## Computed density and mean nearest-neighbour distance for crystals of three elements

Calculations with SevenNet-l3i5+D3(BJ) in SevenNet gave the density and mean nearest-neighbour distance of 9 crystals of three elements, which are collected in the table below.

<table>
<tr><th>crystal</th><th>density (g/cm³)</th><th>mean nearest-neighbour distance (Å)</th></tr>
<tr><td>TiC3O8 (C2)</td><td>3.22</td><td>1.422</td></tr>
<tr><td>ZnCO3 (R-3c)</td><td>4.34</td><td>1.463</td></tr>
<tr><td>ZnSiO3 (Cm)</td><td>4.69</td><td>1.747</td></tr>
<tr><td>Ge2SiN4 (Pm)</td><td>4.62</td><td>1.787</td></tr>
<tr><td>RbClO3 (R3m)</td><td>3.15</td><td>1.816</td></tr>
<tr><td>Mg2ZnO3 (P-3m1)</td><td>4.71</td><td>2.109</td></tr>
<tr><td>KAuO2 (P2_1/c)</td><td>6.89</td><td>2.180</td></tr>
<tr><td>PtSnS4 (P2/m)</td><td>6.13</td><td>2.441</td></tr>
<tr><td>WTeS (P-6m2)</td><td>9.31</td><td>2.575</td></tr>
</table>

A larger mean nearest-neighbour distance was usually found in the crystals whose density was higher. This tendency did not hold for ZnCO3 and RbClO3. Although ZnCO3 had the higher density (4.34 g/cm³ against 3.15 g/cm³), its mean nearest-neighbour distance of 1.463 Å was smaller than the 1.816 Å of RbClO3. The mean nearest-neighbour distance ranged from 1.422 Å for TiC3O8 to 2.575 Å for WTeS.